Computed mean nearest-neighbour distance, net spin moment per atom and density of states near the Fermi level of selected crystals of four elements

Listed below are the mean nearest-neighbour distance, net spin moment per atom and density of states near the Fermi level of 9 crystals of four elements. All values were calculated at the PBEsol level, with VASP 6.6.1 used throughout.

```
crystal     structure  mean nearest-neighbour distance (Å)  net moment per atom (μB)  DOS within 0.2 eV of the Fermi level (states/eV per atom)
La2NiSnO6      P4/mmm                                 2.10                       0.1                                                        0.2
Zr2HfVN4         C2/m                                 2.19                       0.1                                                        0.4
CoNi2PtMo4     P4/mmm                                 2.61                       0.1                                                        0.8
VGaGeC           P3m1                                 2.10                       0.2                                                        0.6
Cs2CoCuF6       Fm-3m                                 2.22                       0.3                                                        1.1
MnAlBi2O6          R3                                 2.01                       0.4                                                        0.3
ZrHfCr2N4        Pmm2                                 2.12                       0.4                                                        0.5
LaSmPt2Rh2       Imm2                                 2.84                       1.0                                                        2.1
MnFeNi3Cu3      P-4m2                                 2.50                       1.1                                                        1.0
```

The extremes of the density of states near the Fermi level are given by LaSmPt2Rh2 with 2.1 states/eV per atom at the upper end and by La2NiSnO6 with 0.2 states/eV per atom at the lower end. A tendency is observed for the density of states near the Fermi level to be higher where the mean nearest-neighbour distance is larger. Not every pair fits. For Zr2HfVN4 the mean nearest-neighbour distance is 2.19 Å and the density of states near the Fermi level is 0.4 states/eV per atom. For VGaGeC they are 2.10 Å and 0.6 states/eV per atom. The density of states near the Fermi level of Zr2HfVN4 is lower, although its mean nearest-neighbour distance is larger.